This table lists band gap, mean nearest-neighbour distance and electron affinity for 7 films that contain selenium, all calculated with r2SCAN in the unnamed plane-wave code.

| crystal | crystal structure | film | band gap (eV) | mean nearest-neighbour distance (Å) | electron affinity (eV) |
|---|---|---|---|---|---|
| Mg2ZnSe2S(100) | Cmc2_1 | 12.3 Å | 3.3 | 2.43 | 3.08 |
| GaInAg2Se4(100) | I-4 | 9.0 Å | 0.9 | 2.45 | 4.93 |
| SrAgBiSe3(010) | P2_1/m | 10.4 Å | 1.7 | 2.74 | 3.88 |
| Ag2SnTe2Se(010) | Cmc2_1 | 20.1 Å | 0.4 | 2.68 | 4.64 |
| Zn4CdTe4Se(100) | Imm2 | 6.4 Å | 2.1 | 2.55 | 3.51 |
| PbSe2(100) | I4/mcm | 12.8 Å | 0.3 | 2.62 | 4.64 |
| BaAgSeF(100) | P4/nmm | 6.5 Å | 1.4 | 2.59 | 2.18 |

Electron affinity and band gap mostly pull in opposite directions in this table. It doesn't hold for Zn4CdTe4Se(100) compared with BaAgSeF(100). Its electron affinity is larger (3.51 eV against 2.18 eV), yet its band gap, at 2.1 eV, is larger than that of BaAgSeF(100), at 1.4 eV. Of all the crystals listed, Mg2ZnSe2S(100) comes out with the largest band gap, 3.3 eV, while PbSe2(100) has the smallest, 0.3 eV.